**Crystals of space group Pm that contain phosphorus: shear modulus, Debye temperature and density**

Listed below are 17 crystals of space group Pm that contain phosphorus. Their shear modulus, Debye temperature and density were calculated in UPET with PET-MAD-S 1.6.

```
crystal        shear modulus (GPa)  elastic Debye temperature (K)  density (g/cm³)
Al3GaP4                         48                          504.2              2.8
Ca12As3PN4                      43                          442.8              3.1
Al6SbAs2P3                      40                          414.7              3.2
Al6As5P                         41                          401.2              3.5
Al2GaInSbAsP2                   34                          322.3              4.2
AlInSbP                         28                          276.3              4.5
GaIn3P4                         35                          315.0              4.6
Al2In8SbAs3P6                   29                          276.1              4.8
AlIn4SbAsP3                     28                          269.4              4.8
GaIn3SbP3                       29                          272.2              4.9
AlGa5As3PN2                     52                          404.3              5.0
AlIn5As5P                       28                          256.1              5.2
Ga4In2As5P                      36                          298.9              5.2
Zr4GeP7                         76                          485.0              5.3
Ga2In2SbAs2P                    31                          270.5              5.3
TaNbAsP                        100                          420.2              9.5
Ru3Mo3P2                       100                          445.7              9.5
```

- Mean shear modulus: 31 GPa for the 9 crystals that contain indium, 62 GPa for the rest.
- Mostly, a crystal with a higher shear modulus also has a higher Debye temperature.
- TaNbAsP and Al3GaP4 go against this. TaNbAsP has the higher shear modulus (100 GPa against 48 GPa) but a lower Debye temperature (420.2 K against 504.2 K).